## Calculated density, Young's modulus and mean nearest-neighbour distance for crystals that contain niobium

Calculations with PET-OMat-S in UPET provide the density, Young's modulus and mean nearest-neighbour distance of 11 crystals that contain niobium, which are given in the table below.

```
crystal      structure  density (g/cm³)  Young's modulus (GPa)  mean nearest-neighbour distance (Å)
TaNbN2          Cmc2_1           11.358                    543                                 2.24
NbN             I4_1md            7.981                    501                                 2.24
Ta4NbC4           I4/m           12.938                    406                                 2.14
TaNb3PN3            Pm            8.960                    392                                 2.29
Nb5VN3              Cm            7.730                    264                                 2.11
TiNb3Co8          P3m1            8.796                    236                                 2.49
NaNbO2        P6_3/mmc            5.350                    219                                 2.23
Nb2GaRh           Pmmm            9.162                    181                                 2.76
TaNb3P4           C2/m            7.326                    153                                 2.50
NbInPt    half-Heusler           10.776                    153                                 2.72
NbMnGa2         Pmn2_1            7.808                    117                                 2.66
```

- The Young's modulus is highest for TaNbN2, at 543 GPa, and lowest for NbMnGa2, at 117 GPa.
- The Young's modulus and the mean nearest-neighbour distance tend to move in opposite directions: where the Young's modulus is higher, the mean nearest-neighbour distance is usually smaller.
- An exception is TaNbN2. Its Young's modulus of 543 GPa exceeds the 264 GPa of Nb5VN3, but its mean nearest-neighbour distance, 2.24 Å, is larger than that of Nb5VN3, 2.11 Å.
- Of the crystals in the table, 4 contain nitrogen. Their mean Young's modulus is 425 GPa, and that of the others 209 GPa.